### Calculated densities of states near the Fermi level of crystals of two elements

The densities of states near the Fermi level in this table belong to 11 crystals of two elements and result from calculations with WC in Elk. The crystal structures were relaxed with PBEsol before these calculations. The formula alone fixes the mean atomic mass, so this column does not come from the calculations.

```
crystal               mean atomic mass (u)  DOS within 0.2 eV of the Fermi level (states/eV per atom)
AgMo3 (Cu3Au type)                      99                                                        0.6
LuH2 (fluorite)                         59                                                        0.2
Nb3Ir (Pm-3n)                          118                                                        0.7
MgPb (NiAs type)                       116                                                        0.5
Cd4Ni (I4/mmm)                         102                                                        0.5
TiTa (WC type)                         114                                                        1.4
LaIn3 (Cu3Au type)                     121                                                        0.5
SiC (rock salt)                         20                                                        0.1
AlP (NiAs type)                         29                                                        0.2
Al2Ni (antifluorite)                    38                                                        0.4
InAg3 (Fm-3m)                          110                                                        0.3
```

The density of states near the Fermi level ranges from 0.1 states/eV per atom for SiC up to 1.4 states/eV per atom for TiTa. In general, a higher mean atomic mass goes with a higher density of states near the Fermi level in this table. Compare LaIn3 and TiTa: the mean atomic mass is 121 u for LaIn3 and 114 u for TiTa, while the density of states near the Fermi level is 0.5 states/eV per atom and 1.4 states/eV per atom. So LaIn3 has the higher mean atomic mass but a lower density of states near the Fermi level. MgPb (116 u) and TiTa (114 u) hardly differ in mean atomic mass. Their density of states near the Fermi level values, 0.5 states/eV per atom and 1.4 states/eV per atom, differ clearly.